Exercise on crystals that contain nitrogen: formation energies

For this exercise we calculated the formation energies of 11 crystals that contain nitrogen with PBEsol, using Quantum ESPRESSO, and collected the results in the table. The column with the mean atomic mass comes straight from the formula, not from the calculations.

```
crystal       structure  formation energy (eV/atom)  mean atomic mass (u)
ZrHf2Ti2N5         Imm2                      -1.930                    61
Sc4Se3N           Pm-3m                      -1.451                    54
Y2ScInN4           R-3m                      -1.408                    49
HfTaNb2N4          R-3m                      -1.377                    75
TiMo3N4            P2/m                      -0.943                    49
Sc3Ta3AlGaN2       Amm2                      -0.900                    80
YAlInN3            Amm2                      -0.783                    45
SiGe2CN4O2           P1                      -0.728                    27
Ti2Cr6CN3            C2                      -0.596                    38
Al3In2As4N          R3m                      -0.218                    62
GaIn6BN8          P-42m                      -0.111                    55
```

The formation energy is highest for GaIn6BN8, at -0.111 eV/atom, and lowest for ZrHf2Ti2N5, at -1.930 eV/atom. Knowing the formation energy of a crystal here tells us little about its mean atomic mass. Among the crystals that contain indium, 4 in number, the formation energy averages -0.630 eV/atom. The other crystals average -1.132 eV/atom.